## Crystals that contain ruthenium, computed density of states at the Fermi level and maximum atomic spin moment

This table covers 6 crystals that contain ruthenium. The columns give density of states at the Fermi level and maximum atomic spin moment, calculated with PBEsol in Quantum ESPRESSO.

| crystal | DOS at the Fermi level (states/eV per atom) | max. spin moment of an atom (μB) |
|---|---|---|
| Sr2RuPbO6 (I4/m) | 0.224 | 1.3 |
| Sr2ZrRuO6 (I4/m) | 0.263 | 1.1 |
| SrZrRuPbO6 (I-4) | 0.285 | 1.1 |
| Sr2RuSnO6 (I4/m) | 0.631 | 1.1 |
| NbRuO4 (Cmmm) | 0.680 | 0.1 |
| Co2Ru (CdI2 type) | 1.346 | 1.5 |

In this table, the maximum atomic spin moment does not follow the density of states at the Fermi level in any clear way. Co2Ru has the highest density of states at the Fermi level in the table, 1.346 states/eV per atom. The lowest density of states at the Fermi level belongs to Sr2RuPbO6, with 0.224 states/eV per atom.